Band gap, effective electron mass and effective hole mass in a set of crystals that contain magnesium

For 8 crystals that contain magnesium, the band gap, effective electron mass and effective hole mass were obtained from rSCAN calculations carried out with VASP 6.6.1, and the results are collected in the following table. The underlying structures are those obtained from an earlier relaxation with PBEsol. Unlike the other columns, the mean atomic mass is determined by the formula alone and was not calculated.

| crystal | band gap (eV) | electron mass (mₑ) | mean atomic mass (u) | hole mass (mₑ) |
|---|---|---|---|---|
| Rb2LuYMg8Sb8 (C2/m) | 0.6 | 0.282 | 80 | 0.211 |
| MgZn2Cd2Te5 (Imm2) | 1.6 | 0.124 | 102 | 0.265 |
| Mg2Cd4Se3S3 (P3m1) | 1.7 | 0.175 | 69 | 0.483 |
| Mg3ZnCd2Se3S3 (P31m) | 2.2 | 0.178 | 58 | 0.408 |
| MgZn4Se2S3 (R3m) | 2.3 | 0.187 | 54 | 0.417 |
| MgCdSn2O6 (R3) | 2.3 | 0.254 | 47 | 2.156 |
| CaMgTi2O6 (Imm2) | 2.8 | 0.957 | 26 | 0.991 |
| Mg2SiGeO6 (R3) | 5.4 | 0.419 | 25 | 2.175 |

- As a rule, those crystals whose mean atomic mass is higher have an effective electron mass that is smaller.
- An exception is Rb2LuYMg8Sb8 compared with Mg3ZnCd2Se3S3. Its mean atomic mass is higher: 80 u versus 58 u. Its effective electron mass is larger: 0.282 mₑ versus 0.178 mₑ.
- A mean effective electron mass of 0.543 mₑ is found for the 3 entries that contain oxygen, against 0.189 mₑ for the rest of the table.
- The effective electron mass ranges from 0.124 mₑ for MgZn2Cd2Te5 to 0.957 mₑ for CaMgTi2O6.